This table covers 12 crystals of three elements. Their Poisson's ratio, Young's modulus, longitudinal speed of sound and mean nearest-neighbour distance come from PBEsol calculations run in Quantum ESPRESSO.

```
crystal          structure  Poisson's ratio  Young's modulus (GPa)  longitudinal speed of sound (km/s)  mean nearest-neighbour distance (Å)
Pb2TeSe             P4/mmm            0.262                   70.8                                3.23                                3.136
CsNbO3                P4mm            0.305                   80.6                                4.61                                2.104
Sr3SbN               Pm-3m            0.179                   97.1                                4.63                                2.778
Sc3AuRh2             P-3m1            0.366                  110.9                                4.70                                2.757
Al2SbAs              P-4m2            0.270                   85.1                                5.15                                2.532
NaZnF3    cubic perovskite            0.330                   83.2                                5.71                                2.162
TiCoSb        half-Heusler            0.279                  210.2                                5.89                                2.519
ZrCoP         half-Heusler            0.290                  230.2                                6.71                                2.442
LiZnN         half-Heusler            0.204                  225.8                                7.08                                2.100
BeMoO4               F-43m            0.356                   73.9                                7.17                                1.639
Mg3ZnO4             I4/mmm            0.229                  268.9                                8.37                                2.101
SiGeO4              I4_1md            0.240                  400.9                                9.47                                1.789
```

In most pairs, the crystal with the larger mean nearest-neighbour distance has the lower longitudinal speed of sound. Compare Al2SbAs with CsNbO3: the mean nearest-neighbour distance is 2.532 Å against 2.104 Å, while the longitudinal speed of sound is 5.15 km/s against 4.61 km/s, so Al2SbAs has the higher longitudinal speed of sound despite the larger mean nearest-neighbour distance. Of all entries, Pb2TeSe reaches the largest mean nearest-neighbour distance (3.136 Å) and BeMoO4 the smallest (1.639 Å). The mean nearest-neighbour distance barely differs between CsNbO3 (2.104 Å) and Mg3ZnO4 (2.101 Å), while the longitudinal speed of sound does: 4.61 km/s against 8.37 km/s.